Results for films with (11-20) faces: surface energy and band gap

The table below gives the surface energy and band gap of 11 films with (11-20) faces, all calculated with PBE in VASP.

```
crystal         crystal structure    film  surface energy (J/m²)  band gap (eV)
CaBe2CS(11-20)               P3m1   5.1 Å                    0.7          1.259
AlGa2N3(11-20)               P3m1   4.8 Å                    1.9          1.247
Al2InN3(11-20)               P3m1   8.1 Å                    1.5          1.025
SnPbTeS(11-20)                R3m   8.8 Å                    0.2          0.959
MgZrN2(11-20)                R-3m   8.0 Å                    2.5          0.808
ZnSiSb2(11-20)                R3m  10.7 Å                    0.4          0.000
IrSn(11-20)             NiAs type   8.1 Å                    1.4          0.000
Cu2Pt(11-20)            CdI2 type   5.4 Å                    1.7          0.000
MnFeSe2(11-20)              P-3m1   5.7 Å                    0.6          0.000
LiHfGa(11-20)               P-6m2  11.0 Å                    1.4          0.000
TiNbN2(11-20)               P-6m2   5.9 Å                    2.5          0.000
```

Although CaBe2CS(11-20) and AlGa2N3(11-20) share nearly the same band gap, 1.259 eV against 1.247 eV, the surface energy of CaBe2CS(11-20) is 0.7 J/m² and that of AlGa2N3(11-20) is 1.9 J/m², a clear difference. There is no obvious link between the band gap and the surface energy here. Averaged over the 4 crystals that contain nitrogen, the surface energy is 2.1 J/m². For the others it is 0.9 J/m².